Point defects in crystals that contain sulfur: outward shift of the neighbours and maximum shift of a host atom

Table of outward shift of the neighbours and maximum shift of a host atom for 8 point defects in crystals that contain sulfur. The calculations were done in the unnamed plane-wave code with PBEsol.

\begin{tabular}{lrrrr}
\hline
crystal & crystal structure & defect & mean outward shift of neighbours (Å) & max. shift of a host atom (Å) \\
\hline
PbS & rock salt & S-on-Pb antisite, cell of 32 atoms & 0.020 & 0.3 \\
Cd2SeS & P-4m2 & Se-on-Cd antisite, cell of 32 atoms & 0.028 & 0.2 \\
Mg2TeS & P3m1 & Te vacancy (site 1 of 2), cell of 31 atoms & 0.036 & 1.5 \\
CrCuS2 & R3m & Cu-on-Cr antisite, cell of 28 atoms & 0.048 & 0.2 \\
Ba2CuHgS4 & P4/mmm & Cu vacancy, cell of 31 atoms & 0.056 & 0.1 \\
Mg7ZnS8 & Cmmm & Mg vacancy (site 2 of 4), cell of 31 atoms & 0.071 & 0.1 \\
Sn3Pb3Se5S & P3m1 & Sn vacancy (site 1 of 3), cell of 35 atoms & 0.081 & 0.1 \\
RbLaS2 & R-3m & S vacancy, cell of 27 atoms & 0.126 & 0.1 \\
\hline
\end{tabular}

The outward shift of the neighbours runs from 0.020 Å for the S-on-Pb antisite in PbS up to 0.126 Å for the S vacancy in RbLaS2. Roughly speaking, outward shift of the neighbours runs against maximum shift of a host atom: a larger maximum shift of a host atom mostly goes with a smaller outward shift of the neighbours. Compare the Te vacancy in Mg2TeS with the S-on-Pb antisite in PbS: maximum shift of a host atom is 1.5 Å and 0.3 Å, outward shift of the neighbours is 0.036 Å and 0.020 Å. So the Te vacancy in Mg2TeS has the larger maximum shift of a host atom but the larger outward shift of the neighbours.